## Worked example: density, formation energy and band gap of crystals that contain silicon

In this exercise we work with 8 crystals that contain silicon, whose density, formation energy and band gap were computed at the PBE+D4 level in CP2K 2026.2.

| crystal | density (g/cm³) | formation energy (eV/atom) | band gap (eV) |
|---|---|---|---|
| In2SiO5 (Pnma) | 5.11 | −1.99 | 2.02 |
| ZnSiN2 (R3m) | 4.78 | −0.63 | 0.92 |
| Ga2SiO5 (Pnma) | 4.47 | −2.19 | 3.22 |
| SiO2 (rutile) | 4.20 | −2.68 | 5.21 |
| SiC (WC type) | 3.77 | 1.01 | 0.00 |
| SrZnAlSi2 (P3m1) | 3.58 | −0.16 | 0.00 |
| SiC (Cm) | 3.07 | 0.58 | 0.00 |
| MgSiN2 (R3m) | 3.04 | −0.92 | 1.60 |

Formation energy and band gap tend to move in opposite directions here, a higher formation energy mostly coming with a smaller band gap. Among the crystals, 3 contain oxygen. Their mean band gap is 3.48 eV, while that of the others is 0.50 eV.